**The density and mean nearest-neighbour distance of crystals of space group Fddd**

Listed below are 6 crystals of space group Fddd together with their density and mean nearest-neighbour distance, as calculated with SevenNet-0 using SevenNet. Unlike the other columns, the mean atomic mass is obtained from the formula rather than from the calculations.

\begin{tabular}{lrrr}
\hline
crystal & density (g/cm³) & mean atomic mass (u) & mean nearest-neighbour distance (Å) \\
\hline
SiO2 & 2.369 & 20 & 1.622 \\
GeO2 & 3.424 & 35 & 1.742 \\
SnO2 & 3.554 & 50 & 1.942 \\
TiSi2 & 4.047 & 35 & 2.555 \\
TaSi2 & 8.861 & 79 & 2.596 \\
TiGe2 & 6.615 & 64 & 2.669 \\
\hline
\end{tabular}

In general, a larger mean nearest-neighbour distance goes with a higher density, although the trend is not strict. The comparison of TiGe2 with TaSi2 departs from the trend: the mean nearest-neighbour distance is 2.669 Å for TiGe2 and 2.596 Å for TaSi2, but the density is 6.615 g/cm³ and 8.861 g/cm³, so TiGe2 has the lower value. When one element is exchanged for the next member further down its group, as in SiO2 1.622 Å, GeO2 1.742 Å, SnO2 1.942 Å, the mean nearest-neighbour distance grows each time.